# Table of maximum zone-centre phonon frequency without LO shift, mean nearest-neighbour distance and minimum optical phonon frequency for crystals of two elements

The table holds calculated maximum zone-centre phonon frequency without LO shift, mean nearest-neighbour distance and minimum optical phonon frequency. It covers 6 crystals of two elements. The method is SCAN, and the program is GPAW. The mean atomic mass is derived from the formula, not from the calculations.

| crystal | structure | max. phonon at Γ, no LO shift (cm⁻¹) | mean atomic mass (u) | mean nearest-neighbour distance (Å) | min. optical phonon at Γ (cm⁻¹) |
|---|---|---|---|---|---|
| GeTe | R3m | 127.2 | 100.11 | 2.84 | 77 |
| RuSi2 | fluorite | 273.0 | 52.41 | 2.44 | 271 |
| Li2Se | antifluorite | 345.6 | 30.95 | 2.60 | 283 |
| Li2S | antifluorite | 394.1 | 15.31 | 2.47 | 320 |
| CeO2 | fluorite | 427.2 | 57.37 | 2.35 | 261 |
| Si3Ge | R3m | 504.2 | 39.22 | 2.36 | 88 |

A higher maximum zone-centre phonon frequency without LO shift tends to go with a smaller mean nearest-neighbour distance. Compare Li2Se with RuSi2. The maximum zone-centre phonon frequency without LO shift of Li2Se, 345.6 cm⁻¹, is higher than the 273.0 cm⁻¹ of RuSi2. The mean nearest-neighbour distance of Li2Se, 2.60 Å, is larger than the 2.44 Å of RuSi2. This goes against the tendency.